This table holds calculated outward shift of the neighbours, defect formation energy and maximum shift of a host atom for 6 copper vacancies. The method is PET-MAD-S 1.6, and the program is UPET 0.3.1.

| crystal | crystal structure | defect | mean outward shift of neighbours (Å) | defect formation energy (eV) | max. shift of a host atom (Å) |
|---|---|---|---|---|---|
| SrCu2Sb2 | P4/nmm | Cu vacancy (5-fold site), cell of 29 atoms | -0.092 | -0.005 | 0.23 |
| AlCuRu | Fmmm | Cu vacancy, cell of 23 atoms | -0.079 | 0.654 | 0.10 |
| Al4NiCu3 | Pmmm | Cu vacancy (8-fold site), cell of 31 atoms | -0.081 | 0.121 | 0.09 |
| Ti2AlCu | Pmmm | Cu vacancy, cell of 31 atoms | 0.004 | 2.074 | 0.09 |
| Cu2ZnSnS4 | I-4 | Cu vacancy (site 1 of 2), cell of 31 atoms | -0.034 | 0.682 | 0.07 |
| Al5CuWMo | P4/mmm | Cu vacancy, cell of 31 atoms | -0.024 | 1.449 | 0.04 |

The order by outward shift of the neighbours matches the order by defect formation energy without exception. The outward shift of the neighbours is largest for the Cu vacancy in Ti2AlCu, at 0.004 Å, and smallest for the Cu vacancy in SrCu2Sb2, at -0.092 Å.

Neutral defects only. The energies assume atoms are exchanged with the pure elements.